We list 6 films with (100) faces that contain oxygen in the table below. Each row shows the maximum atomic spin moment and density of states near the Fermi level of one crystal. These values were computed with LDA in SIESTA. The crystal structures had been relaxed beforehand with a different method, PBE.

| crystal | crystal structure | film | max. spin moment of an atom (μB) | DOS within 0.2 eV of the Fermi level (states/eV per atom) |
|---|---|---|---|---|
| MoO2(100) | P4_2/mnm | 9.3 Å | 0.78 | 0.708 |
| VO2(100) | P4_2/mnm | 4.6 Å | 1.01 | 0.437 |
| TaVO4(100) | Cmmm | 9.9 Å | 2.12 | 0.416 |
| Ru3W3Se2O10(100) | – | 10 Å, Se at the surface | 0.43 | 0.566 |
| Ru3W3S2O10(100) | – | 10 Å, S at the surface | 0.53 | 0.446 |
| TiVO4(100) | I-4m2 | 5.7 Å | 0.79 | 0.366 |

The table shows a tendency. The density of states near the Fermi level mostly falls as the maximum atomic spin moment grows. Compare MoO2(100) with Ru3W3Se2O10(100). The maximum atomic spin moment is larger for MoO2(100) (0.78 μB against 0.43 μB). The density of states near the Fermi level is higher for MoO2(100) (0.708 states/eV per atom against 0.566 states/eV per atom). This runs against the tendency.